Calculations with PBEsol in the unnamed code give the change in volume per atom and distance to the site's neighbours of 9 point defects in crystals that contain calcium, collected in the table below.

| crystal | crystal structure | defect | change in volume (%) | mean distance to neighbours (Å) |
|---|---|---|---|---|
| CaSnO3 | R-3 | 12.5% Ga | -1.088 | 2.032 |
| CaF2 | fluorite | Mn-doped, cell of 24 atoms | -1.872 | 2.278 |
| CaO | rock salt | Ge-doped, cell of 54 atoms | 3.430 | 2.637 |
| CaNi4O8 | R-3m | F-doped, cell of 26 atoms | -0.011 | 2.095 |
| Ca2In8Ag | P4/mmm | Ge-doped, cell of 44 atoms | -0.557 | 3.239 |
| CaC2 | C2/m | Ge-doped, cell of 72 atoms | 0.988 | 1.757 |
| CaVO2 | C2/m | Ti-doped, cell of 32 atoms | 0.130 | 2.145 |
| CaV2O6 | C2/m | Se-doped, cell of 54 atoms | -0.507 | 2.189 |
| Ca5Si3 | I4/mcm | Sn-doped, cell of 32 atoms | 1.490 | 3.301 |

Knowing the change in volume per atom of a crystal here says little about its distance to the site's neighbours. Looking at distance to the site's neighbours alone, Sn-doped Ca5Si3 leads with 3.301 Å, and Ge-doped CaC2 trails with 1.757 Å.